Values of electron affinity, ionisation energy, minimum direct gap and surface energy across films that contain tellurium

We report the calculated electron affinity, ionisation energy, minimum direct gap and surface energy of 9 films that contain tellurium. All values come from PBEsol runs in CP2K 2026.2.

| crystal | crystal structure | film | electron affinity (eV) | ionisation energy (eV) | minimum direct gap (eV) | surface energy (J/m²) |
|---|---|---|---|---|---|---|
| Ag6TeO6(11-20) | R-3 | 10.3 Å | 4.96 | 5.2 | 0.39 | 0.7 |
| PdTe2(001) | Pa-3 | 6.6 Å | 4.71 | 4.9 | 0.40 | 0.4 |
| AlAgTe2(11-20) | P3m1 | 6.6 Å | 4.37 | 4.8 | 0.53 | 0.2 |
| GeSnTeSe(11-20) | R3m | 10.5 Å | 4.15 | 4.5 | 0.57 | 0.4 |
| Sn3Te2Se(11-20) | P-3m1 | 8.7 Å | 3.87 | 4.2 | 0.47 | 0.3 |
| Ge4SnTe2S3(11-20) | R3m | 4.0 Å | 3.77 | 4.9 | 1.12 | 0.3 |
| Cd2Pb3Te2S3(11-20) | R3m | 8.4 Å | 3.75 | 4.8 | 1.01 | 0.3 |
| Sn2Sb2Te5(010) | Cm | 6.2 Å | 3.68 | 4.3 | 0.65 | 0.2 |
| ZnTe(10-10) | wurtzite | 11.1 Å | 3.27 | 4.9 | 1.61 | 0.3 |

Ag6TeO6(11-20) has the largest electron affinity in the table at 4.96 eV, while ZnTe(10-10) has the smallest at 3.27 eV. In most cases, the electron affinity is smaller where the minimum direct gap is larger. Ge4SnTe2S3(11-20) departs from this trend: its minimum direct gap of 1.12 eV exceeds the 0.65 eV of Sn2Sb2Te5(010), yet its electron affinity of 3.77 eV is larger than the 3.68 eV of Sn2Sb2Te5(010).